The following values of densities of states near the Fermi level were calculated for 13 crystals that contain tantalum with LDA, using SIESTA 5.4.2. All structures were relaxed with r2SCAN before these calculations. The mean atomic mass is derived from the formula of each crystal and is not a calculated quantity.

| crystal | structure | mean atomic mass (u) | DOS within 0.2 eV of the Fermi level (states/eV per atom) |
|---|---|---|---|
| Ta5NbN3 | Cm | 115.52 | 0.35 |
| TaMo2CN2 | P3m1 | 68.81 | 0.34 |
| Ba2TaFeO6 | P4/mmm | 60.74 | 0.25 |
| ZrHf2TaN4 | P3m1 | 85.65 | 0.34 |
| Ta8Pd | I4/mmm | 172.67 | 0.76 |
| Ti2TaSi4Ge2 | C222 | 59.36 | 0.31 |
| Ta3V3C2N | P3 | 81.52 | 0.44 |
| TaWSiC | R3m | 101.22 | 0.73 |
| Ti3TaC4 | Pm-3m | 46.57 | 0.23 |
| Ti2TaSi6 | C222 | 49.47 | 0.30 |
| Ta2C | P-31m | 124.64 | 0.37 |
| Ta6AlNi | Pm-3 | 146.42 | 1.37 |
| Ta3Nb3C2N | P3 | 95.51 | 0.34 |

Crystals with a higher mean atomic mass tend to have a higher density of states near the Fermi level. The tendency does not hold for Ta5NbN3 and Ta3V3C2N. Although Ta5NbN3 has the higher mean atomic mass, 115.52 u compared with 81.52 u, its density of states near the Fermi level of 0.35 states/eV per atom is lower than the 0.44 states/eV per atom of Ta3V3C2N. The tendency also fails for Ta2C relative to TaWSiC. With a higher mean atomic mass of 124.64 u compared with 101.22 u, Ta2C nevertheless shows a lower density of states near the Fermi level, 0.37 states/eV per atom against 0.73 states/eV per atom. Of the crystals listed, Ta6AlNi has the highest density of states near the Fermi level (1.37 states/eV per atom) and Ti3TaC4 the lowest density of states near the Fermi level (0.23 states/eV per atom).